**Band gap and ionisation energy of films that contain germanium**

The table lists band gap and ionisation energy for 16 films that contain germanium. All values were calculated with HSE06@PBE in GPAW. Structures were relaxed with PBE before these calculations.

```
crystal	crystal structure	film	band gap (eV)	ionisation energy (eV)
SiGe3(11-20)	R3m	8.0 Å, H-capped	1.73	4.854
Ge2SnTe2Se(010)	Cm	4.2 Å	1.18	4.855
SiGe(010)	Pmm2	13.9 Å, H-capped	1.56	4.859
Ge4SnTe4S(010)	Cm	8.4 Å	1.24	5.052
Si5Ge(100)	I-4m2	7.8 Å, H-capped	1.90	5.083
Ge2SnTeSe2(11-20)	P3m1	8.3 Å	1.17	5.099
Si3Ge(100)	P2/m	6.4 Å, H-capped	1.99	5.201
Na2ZnGeO4(010)	C2/m	4.5 Å	2.50	5.490
NaGe2N3(110)	Cmc2_1	10.1 Å	3.13	5.574
Ag2GeS3(010)	Cmc2_1	3.5 Å	2.62	6.273
GeSe2(110)	I-42d	8.6 Å	2.42	6.777
ZnGeN2(010)	Pna2_1	13.0 Å	2.83	6.960
MgGeO3(100)	C2/m	11.6 Å	3.38	8.194
SiGeO4(100)	Cmmm	12.3 Å	4.45	9.452
GeO2(100)	rutile	9.0 Å	3.60	9.768
RbKGeF6(11-20)	P3m1	8.8 Å	7.53	9.836
```

The ionisation energy follows the band gap in most cases. A larger band gap tends to mean a higher ionisation energy. An example that breaks the trend is SiGe3(11-20), whose band gap of 1.73 eV is larger than the 1.17 eV of Ge2SnTeSe2(11-20), but whose ionisation energy of 4.854 eV is lower than the 5.099 eV of Ge2SnTeSe2(11-20).

NaGe2N3(110) against GeSe2(110) is likewise an exception. Band gap: 3.13 eV for NaGe2N3(110), 2.42 eV for GeSe2(110). Ionisation energy: 5.574 eV for NaGe2N3(110), 6.777 eV for GeSe2(110). So NaGe2N3(110) has the larger band gap but the lower ionisation energy. For ionisation energy, the top value is 9.836 eV, for RbKGeF6(11-20). The bottom value is 4.854 eV, for SiGe3(11-20). The mean ionisation energy is 8.226 eV over the 4 crystals that contain oxygen. Over the others it is 5.869 eV.